Here are 11 point defects in crystals that contain aluminium. For each one we give the density of states near the Fermi level and maximum atomic spin moment, calculated with LDA in VASP 6.6.1. The crystal structures were relaxed beforehand with a different method, r2SCAN.

| crystal | crystal structure | defect | DOS within 0.4 eV of the Fermi level (states/eV per atom) | max. spin moment of an atom (μB) |
|---|---|---|---|---|
| Nb4Al3 | P6/mmm | Cr-doped, cell of 28 atoms | 0.8 | 2.7 |
| AlFe3 | Fm-3m | Hg-doped, cell of 32 atoms | 1.1 | 2.4 |
| MnAlGe | P4/nmm | Hg-doped, cell of 24 atoms | 0.6 | 2.1 |
| Al3Co | P4/mmm | Mn-doped, cell of 32 atoms | 0.5 | 1.8 |
| Al2CoRu | R-3m | Fe-doped, cell of 32 atoms | 0.6 | 1.7 |
| AlCo | CsCl type | Co-on-Al antisite, cell of 32 atoms | 0.6 | 1.4 |
| NbAlCo2 | Heusler | H interstitial, cell of 33 atoms | 0.8 | 0.9 |
| Mn3Al10 | P6_3/mmc | Ga-doped, cell of 26 atoms | 0.6 | 0.8 |
| TaAlCo2 | Heusler | Zr-doped, cell of 32 atoms | 0.8 | 0.8 |
| AlNi7 | Fm-3m | Zn-doped, cell of 32 atoms | 1.4 | 0.4 |
| Sr2AlMoO6 | Fm-3m | Al vacancy, cell of 39 atoms | 0.2 | 0.0 |

Cr-doped Nb4Al3 has the largest maximum atomic spin moment in the table, at 2.7 μB. The Al vacancy in Sr2AlMoO6 has the smallest maximum atomic spin moment, at 0.0 μB. Sort the crystals by the density of states near the Fermi level, and the maximum atomic spin moment shows no clear pattern.